For 10 crystals of three elements I have computed the maximum atomic spin moment and density of states near the Fermi level with LDA, using CP2K 2026.2. The results are collected in the table below. Before these calculations, I relaxed the structures with a different method, rev-vdW-DF2. Unlike the other columns, the mean atomic mass requires no calculation of the kind described here, since it is fixed by the formula.

| crystal | max. spin moment of an atom (μB) | DOS within 0.2 eV of the Fermi level (states/eV per atom) | mean atomic mass (u) |
|---|---|---|---|
| CrNiO4 (Amm2) | 0.00 | 0.83 | 29 |
| CrPCl (P-6m2) | 0.00 | 2.30 | 39 |
| Mn2PI (P3m1) | 3.99 | 0.40 | 67 |
| CrPI (P-6m2) | 4.05 | 0.66 | 70 |
| Mn2PbP2 (P6_3/mmc) | 2.69 | 0.59 | 76 |
| Mn2BiP2 (P6_3/mmc) | 2.80 | 0.72 | 76 |
| CrPb2N2 (I4/mmm) | 0.00 | 0.85 | 99 |
| MnPb2N2 (I4/mmm) | 3.50 | 0.25 | 99 |
| VMnTe4 (P-6m2) | 3.28 | 0.58 | 103 |
| Mn2Sb2Te5 (P-3m1) | 4.62 | 0.16 | 110 |

The highest density of states near the Fermi level in the table belongs to CrPCl and the lowest to Mn2Sb2Te5. There is a tendency, though not a strict one, for the density of states near the Fermi level to decrease as the maximum atomic spin moment increases. I note an exception in CrPI and MnPb2N2. Although CrPI has a larger maximum atomic spin moment (4.05 μB) than MnPb2N2 (3.50 μB), its density of states near the Fermi level of 0.66 states/eV per atom is higher than the 0.25 states/eV per atom found for MnPb2N2. If I take only the 4 crystals that contain chromium, the mean density of states near the Fermi level comes to 1.16 states/eV per atom. The remaining crystals give a mean of 0.45 states/eV per atom.